# Crystals that contain tungsten: minimum direct gap, mean nearest-neighbour distance and density

The table gives minimum direct gap, mean nearest-neighbour distance and density of 10 crystals that contain tungsten. These are calculated values, obtained with optB88-vdW in CP2K 2026.2. Unlike the other columns, mean atomic mass is not a calculated value. It is set by the formula.

| crystal | structure | minimum direct gap (eV) | mean nearest-neighbour distance (Å) | density (g/cm³) | mean atomic mass (u) |
|---|---|---|---|---|---|
| Li2W2O7 | P-1 | 3.6 | 1.837 | 6.000 | 44.9 |
| WO3 | P4/nmm | 0.6 | 1.829 | 6.888 | 58.0 |
| WMoBr4O4 | Pm | 0.8 | 2.063 | 4.371 | 66.3 |
| WMoS4 | P-6m2 | 1.5 | 2.423 | 6.182 | 68.0 |
| WMoS4 | Pmma | 1.5 | 2.425 | 6.107 | 68.0 |
| WMo3Se8 | Pmm2 | 1.2 | 2.559 | 7.126 | 92.0 |
| W2Mo2TeSe7 | Pm | 1.1 | 2.578 | 7.692 | 103.3 |
| WSe2 | P6_3mc | 1.5 | 2.558 | 8.811 | 113.9 |
| W2TeSe3 | P3m1 | 1.0 | 2.601 | 8.886 | 122.0 |
| WMoTe4 | P-3m1 | 0.8 | 2.767 | 8.027 | 131.7 |

Crystals with a higher density mostly have a higher mean atomic mass as well. An exception: WO3 has a higher density than WMoS4 (Pmma) (6.888 g/cm³, 6.107 g/cm³), but a lower mean atomic mass (58.0 u, 68.0 u). WMoS4 (Pmma) is less dense than WO3 although its atoms are heavier. The reason is volume: 18.49 Å³ per atom for WMoS4 (Pmma), against 13.97 Å³ for WO3. Density is mean atomic mass over volume per atom. The 4 crystals that contain selenium have a mean density of 8.129 g/cm³. The others average 6.263 g/cm³.